Here we have calculated the volume per atom and basal-plane lattice thermal conductivity at 300 K for 7 crystals of space group I-4m2 that contain sulfur, using PBEsol as the method and the unnamed code as the program, and collected the results in a table.

```
crystal     volume per atom (Å³)  basal-plane lattice thermal conductivity at 300 K (W/(m K))
MgHg4S5                   24.752                                                         1.70
In2CuAsS2                 23.105                                                         7.16
Zn3Hg2SeS4                22.075                                                         1.45
Mg2Zn2CdS5                21.565                                                        11.59
Mg2Zn3SeS4                21.101                                                        14.08
MgZn4S5                   19.845                                                        19.57
Zn3Be2SeS4                17.679                                                        27.84
```

If we sort the table by volume per atom, MgHg4S5 comes out on top with 24.752 Å³, and Zn3Be2SeS4 sits at the bottom with 17.679 Å³. As a rule of thumb for this table, a higher basal-plane lattice thermal conductivity at 300 K mostly comes with a smaller volume per atom, even if not every pair of crystals follows it. Not every pair follows the trend, however. MgHg4S5 has a higher basal-plane lattice thermal conductivity at 300 K than Zn3Hg2SeS4, with 1.70 W/(m K) compared with 1.45 W/(m K), but its volume per atom of 24.752 Å³ is larger than the 22.075 Å³ of Zn3Hg2SeS4. The mean volume per atom is 20.285 Å³ for the 3 crystals that contain selenium and 22.317 Å³ for the crystals that remain.